Computed values: interlayer binding energy and band gap of sheets that contain tellurium

The table below lists the interlayer binding energy and band gap of 8 sheets that contain tellurium, all calculated with rev-vdW-DF2 in Quantum ESPRESSO.

| crystal | form | binding energy of the two layers (J/m²) | band gap (eV) |
|---|---|---|---|
| SnTeS | turned 180°, Te over S | 0.21 | 0.0 |
| PbBi2Te4 | parallel, Te over Bi | 0.28 | 0.8 |
| SnSb2Te4 | turned 180°, Te over Sb | 0.31 | 0.4 |
| WTeSe | parallel, Te over Se | 0.23 | 0.8 |
| GeBi2Te4 | turned 180°, Te over a deeper Te | 0.30 | 0.7 |
| Sc2GeTe2Se2 | parallel, Se over Ge | 0.27 | 0.0 |
| Bi2Te2Se | parallel, Te over Te | 0.32 | 0.5 |
| CoTe2 | parallel, Te over Co | 0.51 | 0.0 |

In this set of crystals, the interlayer binding energy does not tell us much about the band gap. The two show no clear connection.